Here we compare 6 crystals of space group C222 by their bulk modulus and formation energy. All values come from calculations with PBEsol in VASP 6.6.1.

```
crystal     bulk modulus (GPa)  formation energy (eV/atom)
GaInSb2                  58.41                      0.0152
Al6SbAs4P                70.57                     -0.3844
Al2Ga4P3N3              123.14                     -0.5191
ZrHf2O6                  72.48                     -3.2516
Al2SbAs                  61.80                     -0.2541
ZrTi3O8                 189.65                     -3.2337
```

As a rule, the formation energy is lower where the bulk modulus is higher. Compare Al2Ga4P3N3 with ZrHf2O6: the bulk modulus is 123.14 GPa for Al2Ga4P3N3 and 72.48 GPa for ZrHf2O6, while the formation energy is -0.5191 eV/atom and -3.2516 eV/atom. So the crystal with the higher bulk modulus here has the higher formation energy.

Crystals that contain antimony, 3 in this table, reach a mean formation energy of -0.2078 eV/atom, while the others average -2.3348 eV/atom. Of all entries, GaInSb2 has the highest formation energy, at 0.0152 eV/atom, and ZrHf2O6 the lowest formation energy, at -3.2516 eV/atom.